**Crystals of three elements and their maximum zone-centre phonon frequency without LO shift, minimum optical phonon frequency and band gap**

I ran r2SCAN calculations in the unnamed code for 10 crystals of three elements. The table gives their maximum zone-centre phonon frequency without LO shift, minimum optical phonon frequency and band gap. Mean atomic mass needs no calculation here. The formula alone gives it.

| crystal | mean atomic mass (u) | max. phonon at Γ, no LO shift (cm⁻¹) | min. optical phonon at Γ (cm⁻¹) | band gap (eV) |
|---|---|---|---|---|
| TaWO4 (Cmmm) | 71.46 | 700.28 | 120.91 | 0.000 |
| HfTa3C4 (I4/mmm) | 96.17 | 648.01 | 104.05 | 0.000 |
| Li2PdO2 (Immm) | 30.46 | 623.33 | 235.46 | 1.610 |
| CaZrO3 (cubic perovskite) | 35.86 | 608.96 | -172.49 | 3.897 |
| Ga2PN (P3m1) | 46.11 | 577.74 | 95.96 | 0.000 |
| LuScF6 (P2/m) | 41.74 | 518.43 | -85.10 | 5.408 |
| ZnBeSe2 (Pmc2_1) | 58.08 | 518.07 | 63.96 | 2.981 |
| CoNiSi4 (P4/mmm) | 38.33 | 437.64 | 194.48 | 0.000 |
| LiSc2Ru (Heusler) | 49.48 | 391.77 | 154.92 | 0.000 |
| MgCdS2 (I-42d) | 50.21 | 349.62 | 67.62 | 2.710 |

Band gap and minimum optical phonon frequency mostly move in opposite directions. Where the band gap is larger, the minimum optical phonon frequency is usually lower. Against this, Li2PdO2 has a larger band gap than TaWO4 (1.610 eV against 0.000 eV). Its minimum optical phonon frequency, 235.46 cm⁻¹, is higher than that of TaWO4, 120.91 cm⁻¹.

A phonon frequency below zero in the table is really an imaginary frequency. That means the structure would not stay in this form.